## Calculated shear modulus and band gap of crystals that contain magnesium

Calculations with r2SCAN in VASP gave the shear modulus and band gap of the 13 crystals that contain magnesium shown below.

| crystal | structure | shear modulus (GPa) | band gap (eV) |
|---|---|---|---|
| MgAlGaO4 | Imma | 96 | 4.8 |
| Mg2TeSe | R3m | 16 | 2.4 |
| MgCdSeS | Pmm2 | 18 | 2.2 |
| SrMg2P2 | P-3m1 | 45 | 1.8 |
| MgCd2Te3 | P6_3mc | 14 | 1.6 |
| MgVO2 | C2/m | 124 | 1.6 |
| KMg4As2P | P4/mmm | 13 | 1.5 |
| Mg2HgSeS2 | P3m1 | 18 | 1.1 |
| MgHgTe2 | P-4m2 | 14 | 1.0 |
| Mg3BN3 | P4/mmm | 59 | 0.6 |
| Mg3Sb2 | P-3m1 | 19 | 0.6 |
| Mg4GeSn | P4/mmm | 41 | 0.2 |
| MgCd | Pmma | 25 | 0.0 |

MgVO2 shows the highest shear modulus of the set, 124 GPa, and KMg4As2P the lowest, 13 GPa. Within this set, the shear modulus does not follow the band gap in any recognizable way. Crystals that contain tellurium, 3 in number, show a mean shear modulus of 15 GPa, while the others show 46 GPa.